Distance to the site's neighbours, maximum atomic spin moment and gap between filled and empty levels in a set of point defects in crystals that contain oxygen

The table lists 7 point defects in crystals that contain oxygen. For each, it gives the distance to the site's neighbours, maximum atomic spin moment and gap between filled and empty levels. All values were calculated with PBEsol in Quantum ESPRESSO.

```
crystal    crystal structure                      defect  mean distance to neighbours (Å)  max. spin moment of an atom (μB)  gap between filled and empty levels (eV)
NaCrO2                  R-3m   S-doped, cell of 28 atoms                             2.27                               2.4                                     1.157
Ca4Al6O13              I-43m                     7.69% N                             1.87                               0.6                                     1.132
MgZn5O6                 C222  Cu-doped, cell of 24 atoms                             1.97                               0.5                                     0.000
SiO2                    Ima2                     4.17% N                             1.70                               0.5                                     0.771
LaVO4               I4_1/amd                     4.17% N                             1.76                               0.5                                     0.339
Sc3PO7                   R3m                     7.14% F                             1.71                               0.1                                     0.093
LaCuO2                  R-3m  Zn-doped, cell of 32 atoms                             1.84                               0.1                                     0.000
```

The gap between filled and empty levels tends to follow the maximum atomic spin moment. Crystals whose maximum atomic spin moment is larger mostly have a gap between filled and empty levels that is larger. Cu-doped MgZn5O6 and Sc3PO7 with 7.14% F break this trend. Cu-doped MgZn5O6 has the larger maximum atomic spin moment of the two, 0.5 μB against 0.1 μB. Yet its gap between filled and empty levels is smaller: 0.000 eV against 0.093 eV.